## The density and volume per atom of crystals that contain sulfur

Using CP2K at the rev-vdW-DF2 level, the density and volume per atom were worked out for 12 crystals that contain sulfur, as the table shows. Unlike the other columns, the mean atomic mass required no calculation beyond the formula.

\begin{tabular}{lrrrr}
\hline
crystal & structure & density (g/cm³) & mean atomic mass (u) & volume per atom (Å³) \\
\hline
LiInSeS & I2\_12\_12\_1 & 3.906 & 58.20 & 24.7 \\
ScNbSe2S2 & Pm & 4.521 & 59.99 & 22.0 \\
TiSn2Se3S3 & P3m1 & 4.841 & 68.71 & 23.6 \\
HgSnS2 & P-6m2 & 4.907 & 95.86 & 32.4 \\
Cd4Se3S & P-43m & 5.199 & 89.83 & 28.7 \\
Hf2Sn2TeS7 & Cm & 5.308 & 78.87 & 24.7 \\
ZrReS4 & P-6m2 & 5.622 & 67.61 & 20.0 \\
TaSnS4 & P-6m2 & 5.640 & 71.32 & 21.0 \\
W2Sn2SeS7 & Cm & 5.761 & 75.71 & 21.8 \\
TaS2 & R3m & 7.002 & 81.69 & 19.4 \\
TaPtS4 & C2/m & 7.130 & 84.05 & 19.6 \\
IrS2 & rutile & 8.040 & 85.45 & 17.6 \\
\hline
\end{tabular}

At one end of the range was HgSnS2, with a volume per atom of 32.4 Å³. At the other was IrS2, with 17.6 Å³. The volume per atom and the density tended to move in opposite directions in this table. The tendency did not hold for Cd4Se3S and ScNbSe2S2. Although Cd4Se3S had the larger volume per atom, 28.7 Å³ against 22.0 Å³, its density was higher (5.199 g/cm³ against 4.521 g/cm³). What made Cd4Se3S denser than ScNbSe2S2 was the mass of its atoms, 89.83 u on average compared with 59.99 u. Density is the mean atomic mass divided by the volume per atom, and the heavier atoms of Cd4Se3S outweighed its larger volume per atom. For the 3 crystals that contain tantalum, the average volume per atom was 20.0 Å³. The remaining crystals averaged 23.9 Å³.